Calculated maximum zone-centre phonon frequency without LO shift, elastic constant C12, mean nearest-neighbour distance and elastic constant C11 of crystals of space group F-43m

The calculations cover 8 crystals of space group F-43m. They were run with PET-OMAD-S in UPET. The table collects the resulting maximum zone-centre phonon frequency without LO shift, elastic constant C12, mean nearest-neighbour distance and elastic constant C11.

```
crystal   max. phonon at Γ, no LO shift (cm⁻¹)  C12 (GPa)  mean nearest-neighbour distance (Å)  C11 (GPa)
Li2HgSn                                    279         42                                2.909       41.8
Li2InCd                                    316         36                                2.881       50.1
CaLiAlAg                                   312         41                                2.928       54.6
LiPtRhBi                                   348        165                                2.755       57.8
ZnTeO4                                     856         61                                1.865       64.0
Li2ZnIr                                    425         92                                2.560      106.7
ZrSi5N8                                   1048        234                                1.860      377.2
TiAlIrRu                                   324        137                                2.614      387.8
```

A higher elastic constant C12 usually means a higher elastic constant C11 in this table. The link is a tendency, not an exact one. Compare LiPtRhBi with Li2ZnIr. The elastic constant C12 of LiPtRhBi is higher, 165 GPa against 92 GPa. But the elastic constant C11 of LiPtRhBi is lower, 57.8 GPa against 106.7 GPa. The 5 crystals that contain lithium have a mean elastic constant C12 of 75 GPa. The others have a mean of 144 GPa. These results do not tell us which crystals can be made. Some of the crystals exist only on paper.